**Effective electron mass, volume per atom and minimum direct gap for a set of crystals that contain indium**

Given below are effective electron mass, volume per atom and minimum direct gap of 9 crystals that contain indium, as calculated with PBE using VASP 6.6.1. The mean atomic mass is given by the chemical formula alone and was not calculated.

| crystal | mean atomic mass (u) | electron mass (mₑ) | volume per atom (Å³) | minimum direct gap (eV) |
|---|---|---|---|---|
| Al4InBN6 (P3m1) | 26.47 | 0.426 | 10.73 | 1.26 |
| Sc2GaIn2N5 (R3m) | 45.93 | 0.187 | 11.79 | 1.58 |
| Al2Ga3In3N8 (P3m1) | 44.98 | 0.105 | 13.04 | 0.45 |
| MgZnIn4O8 (F-43m) | 48.35 | 0.200 | 13.25 | 1.48 |
| YSc4Al2InN8 (Cm) | 34.35 | 0.356 | 14.12 | 2.36 |
| Y3AlGa3InN8 (Pm) | 45.61 | 0.222 | 14.53 | 1.57 |
| AlIn5P6 (P-4m2) | 65.58 | 0.068 | 25.40 | 0.76 |
| GaIn5P6 (P-4m2) | 69.14 | 0.045 | 25.47 | 0.52 |
| Al3Ga2InSb6 (C2) | 88.81 | 0.027 | 31.09 | 0.36 |

Where the minimum direct gap is larger, the effective electron mass is usually larger as well. The trend is not followed by Sc2GaIn2N5 and Al4InBN6. The minimum direct gap of Sc2GaIn2N5 is larger (1.58 eV, against 1.26 eV for Al4InBN6), while the effective electron mass of Sc2GaIn2N5, at 0.187 mₑ, is smaller than the 0.426 mₑ of Al4InBN6.

A mean minimum direct gap of 1.44 eV is found for the 5 crystals that contain nitrogen, against 0.78 eV for the rest. Of all entries, YSc4Al2InN8 has the largest minimum direct gap (2.36 eV) and Al3Ga2InSb6 the smallest (0.36 eV).